# Effective electron mass and elastic constant C12 of crystals that contain calcium

In the table below, 12 crystals that contain calcium are listed together with their effective electron mass and elastic constant C12, which were calculated with PBEsol using Quantum ESPRESSO 7.5.

```
crystal           structure  electron mass (mₑ)  C12 (GPa)
CaSO4                 F-43m                0.71       45.9
CsCaBr3    cubic perovskite                0.33        8.5
CaTaNO2                P4mm                0.53       76.5
CaLiP                 P-62m                0.35       23.5
CaZn2P2               P-3m1                0.33       43.3
CaZn3O4               P-43m                0.25      115.2
Ca3AsI3               Pm-3m                0.33       10.2
Ba2CaB2O6              R-3m                0.50      115.2
CaIF                 P4/nmm                0.60       11.7
CaZn3O4                R-3m                0.25      134.7
CaHfSO2              P4/mmm                0.44       79.1
Ca2MgSO6              Fm-3m                0.49       96.1
```

The values of the effective electron mass and of the elastic constant C12 show no evident relation to each other in this table. In this set, the elastic constant C12 is highest for CaZn3O4 (R-3m) and lowest for CsCaBr3, with values of 134.7 GPa and 8.5 GPa. The mean elastic constant C12 is 94.7 GPa among the 7 crystals that contain oxygen and 19.4 GPa among those that do not.